## Young's modulus, transverse speed of sound and mean nearest-neighbour distance of crystals of space group P4/mmm

The Young's modulus, transverse speed of sound and mean nearest-neighbour distance shown for the following 9 crystals of space group P4/mmm were obtained by calculation, with PET-OMat-S as the method and UPET as the code. The mean atomic mass in the table follows from the chemical formula alone.

```
crystal,mean atomic mass (u),Young's modulus (GPa),transverse speed of sound (km/s),mean nearest-neighbour distance (Å)
AlCu,45.26,104,2.6,2.62
Al5Ni4Pt,56.48,164,2.9,2.52
Sn3PbSeS3,92.31,64,2.1,2.97
TaAl,103.97,143,2.3,2.82
TaAlRu2,102.52,286,3.1,2.67
MnAlRu6,86.04,245,3.0,2.64
CaCuO2,33.91,163,3.7,2.08
In4NiAg,104.31,66,1.8,2.74
HfVCN,63.86,430,4.2,2.15
```

On the whole, the Young's modulus and the transverse speed of sound rise together: a higher Young's modulus mostly goes with a higher transverse speed of sound. The trend does not hold for MnAlRu6 and CaCuO2. Although MnAlRu6 has a higher Young's modulus (245 GPa versus 163 GPa), its transverse speed of sound is lower, at 3.0 km/s compared with 3.7 km/s. The highest transverse speed of sound in the table belongs to HfVCN, at 4.2 km/s, and the lowest to In4NiAg, at 1.8 km/s.